Calculations with PBE in the unnamed code provided the density and volume per atom of the 10 crystals of two elements listed here. The column with the mean atomic mass follows from the formula alone.

| crystal | structure | density (g/cm³) | volume per atom (Å³) | mean atomic mass (u) |
|---|---|---|---|---|
| Os2Bi | P4/nmm | 17.0 | 19.2 | 196.5 |
| AlW3 | ReO3 type | 9.9 | 24.2 | 144.6 |
| Cd3I | Cu3Au type | 6.4 | 30.1 | 116.0 |
| Si3Sb | I4/mmm | 4.5 | 18.8 | 51.5 |
| GaSe3 | I4/mcm | 4.1 | 31.2 | 76.7 |
| Al2O3 | corundum | 3.9 | 8.8 | 20.4 |
| FeS2 | Pbca | 3.7 | 18.0 | 40.0 |
| Ge3F2 | P-3m1 | 3.7 | 23.1 | 51.2 |
| Si3B | I4/mmm | 3.2 | 12.4 | 23.8 |
| NaH3 | P6_3/mmc | 1.2 | 9.3 | 6.5 |

- In general, the density is higher where the mean atomic mass is higher.
- FeS2 and Al2O3 run against this tendency. The mean atomic mass is 40.0 u for FeS2 and 20.4 u for Al2O3, but the density of FeS2, 3.7 g/cm³, is lower than that of Al2O3, 3.9 g/cm³.
- Despite heavier atoms, FeS2 is less dense than Al2O3. The reason is the larger volume per atom in FeS2: 18.0 Å³, against 8.8 Å³.
- The density ranges from 1.2 g/cm³ for NaH3 to 17.0 g/cm³ for Os2Bi.